Below you will find outward shift of the neighbours and maximum shift of a host atom of 17 oxygen vacancies. The numbers come from SevenNet-0 calculations run in SevenNet.

<table>
<tr><th>crystal</th><th>crystal structure</th><th>defect</th><th>mean outward shift of neighbours (Å)</th><th>max. shift of a host atom (Å)</th></tr>
<tr><td>Hf3Ti3N4O6</td><td>Amm2</td><td>O vacancy (next to 4 Ti), cell of 47 atoms</td><td>0.19</td><td>0.22</td></tr>
<tr><td>SiSn3O8</td><td>Cmmm</td><td>O vacancy (next to 3 Sn), cell of 23 atoms</td><td>−0.16</td><td>0.38</td></tr>
<tr><td>Ba3SrMo4O16</td><td>P1</td><td>O vacancy (site 2 of 16), cell of 23 atoms</td><td>0.23</td><td>0.27</td></tr>
<tr><td>Hf3SnO8</td><td>Immm</td><td>O vacancy (site 1 of 3), cell of 23 atoms</td><td>−0.03</td><td>0.76</td></tr>
<tr><td>LaFeBi2O6</td><td>R3</td><td>O vacancy (4-fold site), cell of 29 atoms</td><td>0.06</td><td>1.12</td></tr>
<tr><td>Sc2CO</td><td>R-3m</td><td>O vacancy, cell of 27 atoms</td><td>0.07</td><td>0.07</td></tr>
<tr><td>BaYCu2O5</td><td>P4/mmm</td><td>O vacancy (site 2 of 2), cell of 35 atoms</td><td>0.20</td><td>0.20</td></tr>
<tr><td>VSbO4</td><td>I-4m2</td><td>O vacancy (next to 1 Sb and 2 V), cell of 23 atoms</td><td>0.07</td><td>0.17</td></tr>
<tr><td>La2O3</td><td>P-3m1</td><td>O vacancy (6-fold site), cell of 29 atoms</td><td>0.11</td><td>0.12</td></tr>
<tr><td>HfTi3O8</td><td>Pm</td><td>O vacancy (site 5 of 8), cell of 23 atoms</td><td>0.04</td><td>0.18</td></tr>
<tr><td>LuTaSi2O8</td><td>I-4</td><td>O vacancy (site 1 of 2), cell of 23 atoms</td><td>−0.19</td><td>0.21</td></tr>
<tr><td>Mg5ZnO6</td><td>P-6m2</td><td>O vacancy (site 1 of 4), cell of 35 atoms</td><td>0.00</td><td>0.08</td></tr>
<tr><td>InGaZnO4</td><td>Imma</td><td>O vacancy (next to 2 Ga, 1 In and 1 Zn), cell of 27 atoms</td><td>−0.07</td><td>0.89</td></tr>
<tr><td>Mg3MnO4</td><td>Pm-3m</td><td>O vacancy (next to 4 Mg and 2 Mn), cell of 31 atoms</td><td>0.01</td><td>0.10</td></tr>
<tr><td>WO3</td><td>Cmmm</td><td>O vacancy (site 2 of 2), +0.75% biaxial strain in the (110) plane, cell of 31 atoms</td><td>0.16</td><td>0.16</td></tr>
<tr><td>Sc2AlInO6</td><td>R3</td><td>O vacancy (site 1 of 2), cell of 39 atoms</td><td>0.04</td><td>0.37</td></tr>
<tr><td>MnIn2FeO6</td><td>P-6m2</td><td>O vacancy (next to 3 Fe), cell of 29 atoms</td><td>0.16</td><td>0.18</td></tr>
</table>

There is no obvious pattern connecting outward shift of the neighbours with maximum shift of a host atom in the table. The largest outward shift of the neighbours in the table belongs to the O vacancy in Ba3SrMo4O16, at 0.23 Å, and the smallest to the O vacancy in LuTaSi2O8, at −0.19 Å.